### Crystals that contain oxygen: maximum atomic spin moment and formation energy

All values in this table were calculated with PBE+U, using VASP. It covers the maximum atomic spin moment and formation energy of 15 crystals that contain oxygen.

| crystal | max. spin moment of an atom (μB) | formation energy (eV/atom) |
|---|---|---|
| Ba2CrSn2O8 (P4bm) | 2.2 | -2.30 |
| Ti2Fe2O7 (C2/m) | 4.3 | -2.64 |
| V4Sb2O9 (Pbam) | 1.9 | -2.24 |
| Mn6CoBiO12 (P1) | 4.0 | -1.85 |
| ZrV4Pb5O15 (Pmm2) | 1.0 | -2.27 |
| VBiO2F2 (C2/c) | 1.9 | -2.54 |
| Sr2NiBi2O6 (Cmce) | 1.7 | -2.03 |
| MnPtBiO5 (P-1) | 3.9 | -1.34 |
| NaV2Cr3O8 (Cm) | 2.9 | -2.35 |
| BaMnC2O6 (R-3c) | 4.7 | -2.35 |
| RbNa2CoO3 (Pmmn) | 2.9 | -1.56 |
| NaFeGeO4 (P2_13) | 4.2 | -1.96 |
| Cs2VGe3O9 (P6_3/m) | 1.0 | -2.22 |
| Ca2LuCoO5 (Ima2) | 2.9 | -2.93 |
| Fe3AsO7 (R3m) | 4.3 | -1.68 |

MnPtBiO5 came out with the highest formation energy, -1.34 eV/atom. At the other end, Ca2LuCoO5 gave -2.93 eV/atom. Across these crystals, the maximum atomic spin moment gave no useful indication of the formation energy.